**Crystals of space group R-3 that contain oxygen: calculated lattice parameter c and band gap**

We begin with a table of 12 crystals of space group R-3 that contain oxygen. It shows the lattice parameter c and band gap of each crystal, calculated in SIESTA 5.4.2 with WC. One should keep in mind that WC usually underestimates band gaps compared with measurement.

```
crystal    c (Å)  band gap (eV)
La2MnCoO6  13.13          0.000
Li2NbBiO6  14.47          1.062
Ba2BiSbO6  14.65          1.629
TaNbH2O6   14.23          2.014
Na2TaNbO6  13.60          2.159
Li2NbSbO6  13.79          2.408
BaTiB2O6   16.24          2.563
ScInO3     14.37          3.035
TiZnO3     13.79          3.134
MgCdC2O6   15.39          3.728
LiNbO3     14.19          3.842
ZnSiO3     13.70          4.055
```

For the crystals listed, band gap and lattice parameter c appear to be unrelated. The band gap ranges from 0.000 eV for La2MnCoO6 to 4.055 eV for ZnSiO3.